## Computed maximum shift of a host atom, maximum gap near the Fermi level and outward shift of the neighbours for a set of point defects in crystals that contain indium

The table below lists the maximum shift of a host atom, maximum gap near the Fermi level and outward shift of the neighbours of 19 point defects in crystals that contain indium. All values were calculated with PBE using the unnamed code.

| crystal | crystal structure | defect | max. shift of a host atom (Å) | max. gap near the Fermi level (eV) | mean outward shift of neighbours (Å) |
|---|---|---|---|---|---|
| AlInAsP | P3m1 | In vacancy, cell of 35 atoms | 0.505 | 0.6 | −0.37 |
| InTlP2S7 | C2 | S vacancy (site 2 of 4), cell of 32 atoms | 1.061 | 1.6 | −0.31 |
| Ga3InCd2O8 | R-3m | Ga-on-Cd antisite, cell of 28 atoms | 0.276 | 1.0 | −0.22 |
| Al3In2As5 | C2 | As vacancy (site 3 of 3), cell of 39 atoms | 1.012 | 0.7 | −0.18 |
| Al2InAs2P | Imm2 | Al-on-In antisite, cell of 30 atoms | 0.151 | 1.4 | −0.15 |
| AlGa4In3P8 | Pm | Ga-on-In antisite (site 2 of 3), cell of 32 atoms | 0.135 | 1.0 | −0.12 |
| Al2InSb3 | Cm | Al-on-In antisite (site 2 of 2), cell of 24 atoms | 0.132 | 0.6 | −0.11 |
| Ga2In3As2P3 | Cm | P-on-As antisite (site 1 of 2), cell of 30 atoms | 0.070 | 0.2 | −0.07 |
| Sc4In3N7 | C2/m | Sc-on-In antisite (site 2 of 2), cell of 28 atoms | 0.077 | 1.2 | −0.06 |
| Al2Ga3InN6 | Cm | Al-on-Ga antisite (site 1 of 3), cell of 36 atoms | 0.059 | 1.8 | −0.05 |
| GaIn5N6 | Pmm2 | N vacancy (site 3 of 4), cell of 23 atoms | 0.222 | 0.3 | −0.01 |
| Al3Ga2InTe6 | – | Al-on-Ga antisite, sheet, cell of 36 atoms | 0.048 | 1.8 | 0.01 |
| Sc5InN6 | P2/m | N vacancy (site 3 of 4), cell of 23 atoms | 0.079 | 0.4 | 0.07 |
| Al2Ga3In3N8 | Cm | In vacancy (site 3 of 3), cell of 31 atoms | 0.147 | 0.2 | 0.11 |
| Al3InSb2P2 | Cm | In-on-Al antisite (site 1 of 3), cell of 32 atoms | 0.140 | 0.8 | 0.14 |
| InCu7O4 | C2/m | Cu vacancy (site 3 of 4), cell of 23 atoms | 0.176 | 0.5 | 0.14 |
| TaInO4 | P2/c | In vacancy, cell of 23 atoms | 0.230 | 3.3 | 0.14 |
| In8TeSeS6 | Cm | In vacancy (site 3 of 6), cell of 31 atoms | 0.717 | 0.7 | 0.22 |
| YGaIn2O6 | R3 | In vacancy (site 1 of 2), cell of 39 atoms | 0.368 | 1.7 | 0.23 |

In this table the maximum shift of a host atom and the outward shift of the neighbours show no clear relation to each other. Of all the crystals listed, the In vacancy in YGaIn2O6 has the largest outward shift of the neighbours, at 0.23 Å. The smallest outward shift of the neighbours belongs to the In vacancy in AlInAsP, at −0.37 Å.